We calculated the elastic constant C12, maximum zone-centre phonon frequency without LO shift, Young's modulus and formation energy of 13 crystals that contain barium with PBEsol, using VASP, and the results are listed below.

```json
[
  {"crystal": "BaTaNO2", "structure": "P4mm", "C12 (GPa)": 111.3, "max. phonon at Γ, no LO shift (cm⁻¹)": 673.94, "Young's modulus (GPa)": 242.4, "formation energy (eV/atom)": -2.47},
  {"crystal": "BaCaHf2O6", "structure": "P4/mmm", "C12 (GPa)": 85.5, "max. phonon at Γ, no LO shift (cm⁻¹)": 830.38, "Young's modulus (GPa)": 241.6, "formation energy (eV/atom)": -3.42},
  {"crystal": "BaZr2PbO6", "structure": "P4/mmm", "C12 (GPa)": 92.2, "max. phonon at Γ, no LO shift (cm⁻¹)": 739.57, "Young's modulus (GPa)": 223.3, "formation energy (eV/atom)": -2.97},
  {"crystal": "BaSi2", "structure": "CdI2 type", "C12 (GPa)": 36.9, "max. phonon at Γ, no LO shift (cm⁻¹)": 415.88, "Young's modulus (GPa)": 97.2, "formation energy (eV/atom)": -0.44},
  {"crystal": "BaSrCu2S2F2", "structure": "P4mm", "C12 (GPa)": 35.3, "max. phonon at Γ, no LO shift (cm⁻¹)": 307.19, "Young's modulus (GPa)": 90.5, "formation energy (eV/atom)": -2.12},
  {"crystal": "BaNaF3", "structure": "cubic perovskite", "C12 (GPa)": 20.5, "max. phonon at Γ, no LO shift (cm⁻¹)": 499.01, "Young's modulus (GPa)": 84.3, "formation energy (eV/atom)": -3.30},
  {"crystal": "Ba2HfSe2S2", "structure": "I4/mmm", "C12 (GPa)": 30.5, "max. phonon at Γ, no LO shift (cm⁻¹)": 359.17, "Young's modulus (GPa)": 78.1, "formation energy (eV/atom)": -1.94},
  {"crystal": "BaPb2S3", "structure": "P-3m1", "C12 (GPa)": 29.8, "max. phonon at Γ, no LO shift (cm⁻¹)": 239.44, "Young's modulus (GPa)": 73.6, "formation energy (eV/atom)": -1.05},
  {"crystal": "Ba2MgS3", "structure": "P-3m1", "C12 (GPa)": 42.9, "max. phonon at Γ, no LO shift (cm⁻¹)": 290.47, "Young's modulus (GPa)": 59.2, "formation energy (eV/atom)": -1.82},
  {"crystal": "BaPbBi2", "structure": "P4/mmm", "C12 (GPa)": 32.3, "max. phonon at Γ, no LO shift (cm⁻¹)": 116.64, "Young's modulus (GPa)": 50.4, "formation energy (eV/atom)": -0.51},
  {"crystal": "BaBrF", "structure": "P4/nmm", "C12 (GPa)": 27.1, "max. phonon at Γ, no LO shift (cm⁻¹)": 262.51, "Young's modulus (GPa)": 50.3, "formation energy (eV/atom)": -3.23},
  {"crystal": "Ba3GeTe4", "structure": "Pm-3m", "C12 (GPa)": 8.3, "max. phonon at Γ, no LO shift (cm⁻¹)": 125.93, "Young's modulus (GPa)": 44.2, "formation energy (eV/atom)": -1.17},
  {"crystal": "BaMgGe", "structure": "half-Heusler", "C12 (GPa)": 14.5, "max. phonon at Γ, no LO shift (cm⁻¹)": 177.72, "Young's modulus (GPa)": 24.3, "formation energy (eV/atom)": -0.36}
]
```

On the whole, a higher elastic constant C12 goes with a higher Young's modulus in this table. Expect some exceptions. The tendency does not hold for BaPbBi2 and BaNaF3. The elastic constant C12 of BaPbBi2 is 32.3 GPa and that of BaNaF3 is 20.5 GPa, but the Young's modulus of BaPbBi2 (50.4 GPa) is lower than that of BaNaF3 (84.3 GPa).